Runs in GPAW 26.7.0 with PW91 gave the work function and density of states near the Fermi level of the 14 films that contain silicon listed in the table. The crystal structures had been relaxed with PBEsol before these calculations.

```
crystal          crystal structure                    film  work function (eV)  DOS within 0.2 eV of the Fermi level (states/eV per atom)
BaSi2(11-20)                P6/mmm                  10.3 Å                3.07                                                        0.3
TaVSi4(0001)                     –  8 Å, Ta at the surface                3.88                                                        0.7
ScIrSi3(100)                  I4mm                   8.1 Å                4.44                                                        0.4
NiPtSiGe(110)               Pmc2_1                   9.1 Å                4.79                                                        0.4
ZrTiSi2(010)                P2_1/m                   7.4 Å                3.73                                                        0.6
MnFePdSi(110)                F-43m                   4.1 Å                4.54                                                        0.8
WMoSi4(101)                 P4/mmm                   5.9 Å                4.98                                                        0.6
VWSi4(0001)                      –   8 Å, W at the surface                4.38                                                        0.6
TiSi2(001)                    Fddd                   8.5 Å                3.73                                                        0.7
MoSiGe(100)                   I4mm                  11.4 Å                4.72                                                        0.6
MgScPtSi(10-10)             P6_3mc                  11.2 Å                3.30                                                        0.4
Pt2Si3(0001)              P6_3/mmc                  18.0 Å                4.32                                                        0.3
PdSi(010)                     Pnma                   6.8 Å                4.60                                                        0.3
Si2GeC(11-20)                  R3m                   5.3 Å                4.93                                                        0.5
```

WMoSi4(101) came out with the largest work function (4.98 eV), while BaSi2(11-20) had the smallest work function (3.07 eV). No clear tendency linked the density of states near the Fermi level to the work function among these crystals.